# Degree of spin polarisation near the Fermi level and mean nearest-neighbour distance of crystals that contain manganese

The table lists the degree of spin polarisation near the Fermi level and mean nearest-neighbour distance of 8 crystals that contain manganese, calculated with PBEsol in SIESTA 5.4.2.

```
crystal            degree of spin polarisation (%)  mean nearest-neighbour distance (Å)
LaMnRuSi2 (I-4m2)                              9.4                                 2.55
MnRuSn4 (I422)                                24.5                                 2.78
MnFeO2 (I4_1/amd)                             34.4                                 2.14
MnInF4 (P-43m)                                47.0                                 1.97
MnCuSe2 (P3m1)                                56.9                                 2.40
MnZnBe4 (F-43m)                               63.4                                 2.24
Mn5Co4Ni (P4/mmm)                             64.5                                 2.44
Mn2FePd3 (Cmmm)                               69.3                                 2.64
```

Mn2FePd3 has the highest degree of spin polarisation near the Fermi level in the table, 69.3 %, and LaMnRuSi2 the lowest, 9.4 %. No clear link between mean nearest-neighbour distance and degree of spin polarisation near the Fermi level is visible here.